Minimum direct gap, refractive index, maximum zone-centre phonon frequency without LO shift and lattice parameter c across crystals with the rutile structure

The table lists minimum direct gap, refractive index, maximum zone-centre phonon frequency without LO shift and lattice parameter c for 6 crystals with the rutile structure, calculated with PBE in the unnamed plane-wave code.

```
crystal,minimum direct gap (eV),long-wavelength refractive index,"max. phonon at Γ, no LO shift (cm⁻¹)",c (Å)
SiO2,5.0,1.9,904.34,2.6904
TiO2,1.9,2.8,770.69,2.9638
ZnF2,3.5,1.6,480.16,3.1748
PbCl2,3.2,2.0,223.53,4.4635
PbBr2,2.8,2.2,140.99,4.6214
PbI2,2.2,2.5,104.60,4.8630
```

The ranking by lattice parameter c is the exact reverse of the ranking by maximum zone-centre phonon frequency without LO shift. The 3 crystals that contain lead have a mean lattice parameter c of 4.6493 Å, the others one of 2.9430 Å. The lattice parameter c is largest for PbI2, at 4.8630 Å, and smallest for SiO2, at 2.6904 Å.